### Crystals that contain manganese: degree of spin polarisation near the Fermi level, net spin moment per atom and density of states near the Fermi level

Using SIESTA and the LDA method, we computed the degree of spin polarisation near the Fermi level, net spin moment per atom and density of states near the Fermi level for 8 crystals that contain manganese, and the table gathers them in one place. These calculations start from structures that had already been relaxed, using PBEsol rather than the method applied here. One column is different in kind: the mean atomic mass is simply worked out from the formula of each crystal.

| crystal | degree of spin polarisation (%) | net moment per atom (μB) | DOS within 0.2 eV of the Fermi level (states/eV per atom) | mean atomic mass (u) |
|---|---|---|---|---|
| MnPdTe2 (P-3m1) | 10.07 | 0.9 | 0.55 | 104 |
| Mn3PdN (Pm-3m) | 3.91 | 1.6 | 1.09 | 57 |
| MnNi5PdPt (Pmmm) | 33.28 | 0.8 | 1.58 | 81 |
| MnFe3Co2 (P-3m1) | 19.22 | 2.0 | 1.14 | 57 |
| MnFeNi6 (Fm-3m) | 23.00 | 1.2 | 0.87 | 58 |
| MnCo4Ni3 (P-4m2) | 18.31 | 1.3 | 1.14 | 58 |
| Na2MnN2 (P-3m1) | 50.51 | 0.5 | 0.41 | 26 |
| Mn3Al5Ag2 (P4/mmm) | 30.22 | 0.6 | 0.49 | 52 |

- The net spin moment per atom and the degree of spin polarisation near the Fermi level are broadly linked in an inverse way, in that crystals with a larger net spin moment per atom mostly show a lower degree of spin polarisation near the Fermi level.
- One exception is MnFe3Co2. Its net spin moment per atom of 2.0 μB is larger than the 0.9 μB of MnPdTe2, but its degree of spin polarisation near the Fermi level, at 19.22 %, is higher than that of MnPdTe2, at 10.07 %.
- The degree of spin polarisation near the Fermi level ranges from 3.91 % for Mn3PdN up to 50.51 % for Na2MnN2.
- On average, the degree of spin polarisation near the Fermi level is 15.75 % for the 3 crystals that contain palladium and 28.25 % for the remaining ones.